Using PET-OMat-S in UPET, we calculated the change in volume per atom and distance to the site's neighbours of 6 antimony-doped crystals that contain oxygen, and the results are listed below.

```
crystal,crystal structure,defect,change in volume (%),mean distance to neighbours (Å)
GeNi2O4,spinel,"Sb-doped, cell of 28 atoms",5.7,2.27
SiGe2SnO8,Imm2,"Sb-doped, cell of 36 atoms",1.8,2.01
Zn2Sn3O8,P6_3mc,"Sb-doped, cell of 26 atoms",4.3,2.22
MgSiO3,R-3,"Sb-doped, cell of 40 atoms",4.3,2.08
HfSi2SnO8,I-4m2,"Sb-doped, cell of 48 atoms",0.7,2.25
HfGeO4,I4_1/a,"Sb-doped, cell of 24 atoms",1.8,2.27
```

On average, the distance to the site's neighbours is 2.11 Å for the 3 crystals that contain silicon, and 2.25 Å for the others. In this table, change in volume per atom and distance to the site's neighbours show no clear relation to each other.